# Calculated maximum atomic spin moments of crystals of four elements

We consider 12 crystals of four elements. Their maximum atomic spin moments, given in the table, are results of PBEsol calculations carried out in PySCF 2.15.1. The column of mean atomic masses is derived from the formulas and not from the calculations.

```
crystal,structure,mean atomic mass (u),max. spin moment of an atom (μB)
EuZn2BiP,P3m1,104.5,7.01
Eu2ZrTiO6,P4/mmm,53.9,6.92
Eu2TiSnO6,P4/mmm,56.6,6.91
Ba2FeMoO6,Fm-3m,52.2,3.86
MnFeCo3Ni3,P-4m2,58.0,3.06
ErScP2O8,I-4m2,33.5,2.95
HfFe2PbO6,R32,59.3,2.88
YFeNi3Pt,P-6m2,86.0,2.82
Ba2VSbO6,P4/mmm,54.3,1.49
TiVCo4Sn2,P4/mmm,71.5,1.05
Al5Ag2IrRu,Pmm2,71.5,0.74
Ba2TiRuO6,P4/mmm,52.0,0.00
```

No consistent connection between the maximum atomic spin moment and the mean atomic mass can be discerned in these data. The mean maximum atomic spin moment is 6.95 μB among the 3 crystals that contain europium and 2.09 μB among the rest.